# Computed maximum zone-centre phonon frequency without LO shift and lattice parameter a of selected crystals with the fluorite structure

Listed here are the maximum zone-centre phonon frequency without LO shift and lattice parameter a of 10 crystals with the fluorite structure, as obtained from PET-OMat-S calculations run in UPET.

```
crystal,"max. phonon at Γ, no LO shift (cm⁻¹)",a (Å)
CuSn2,122.8,6.50
NiW2,198.9,5.77
CuRu2,290.9,5.64
PbF2,236.7,5.99
CoMo2,176.9,5.73
NiAs2,163.4,5.88
AgSn2,109.7,6.79
AuSn2,93.7,6.79
SiGe2,214.8,6.16
CeO2,416.0,5.46
```

If one sorts the crystals by lattice parameter a, the maximum zone-centre phonon frequency without LO shift mostly moves the other way: a larger lattice parameter a tends to come with a lower maximum zone-centre phonon frequency without LO shift. One exception is PbF2. Its lattice parameter a is larger than that of CoMo2 (5.99 Å against 5.73 Å), and still its maximum zone-centre phonon frequency without LO shift, at 236.7 cm⁻¹, is higher than that of CoMo2, at 176.9 cm⁻¹. Likewise, SiGe2 does not follow the tendency when set beside NiAs2. Although SiGe2 has a larger lattice parameter a than NiAs2 (6.16 Å and 5.88 Å), its maximum zone-centre phonon frequency without LO shift is higher, at 214.8 cm⁻¹ against 163.4 cm⁻¹ for NiAs2. The maximum zone-centre phonon frequency without LO shift falls throughout the series CuSn2 122.8 cm⁻¹, AgSn2 109.7 cm⁻¹, AuSn2 93.7 cm⁻¹, in which one element is taken from one row further down the same group each time. Averaged over the 3 crystals that contain tin, the maximum zone-centre phonon frequency without LO shift is 108.7 cm⁻¹. The remaining crystals give a mean of 242.5 cm⁻¹.